## Crystals that contain oxygen: entropy at 298 K, electronic permittivity and Grüneisen parameter

Below are 12 crystals that contain oxygen with their entropy at 298 K, electronic permittivity and Grüneisen parameter, calculated with PBEsol using Quantum ESPRESSO.

```
crystal            entropy at 298 K (J/(K·mol of atoms))  electronic relative permittivity  Grüneisen parameter at 300 K
BeO (P4_2/mnm)                                      7.38                             3.035                          0.88
AlHO2 (Pmn2_1)                                      8.25                             3.262                          1.17
MgO (rock salt)                                    13.96                             3.245                          1.56
ScPO4 (I4_1/amd)                                   13.98                             3.835                          1.00
TiO2 (P2_1/c)                                      14.05                             7.638                          1.38
LiGaO2 (R-3m)                                      16.42                             3.746                          1.55
LiNO3 (R-3c)                                       16.85                             2.692                          1.80
HfO2 (P2_1/c)                                      18.47                             4.789                          1.13
GaCuO2 (P6_3/mmc)                                  20.99                             6.043                          1.09
BaSb2O6 (P-31m)                                    21.49                             3.528                          0.69
La2SO2 (P-3m1)                                     26.27                             5.361                          1.54
KO (P6_3/mmc)                                      31.37                             2.662                          1.16
```

Sorting by electronic permittivity leaves the entropy at 298 K scattered without a visible pattern. Of all entries, TiO2 has the highest electronic permittivity (7.638) and KO the lowest electronic permittivity (2.662).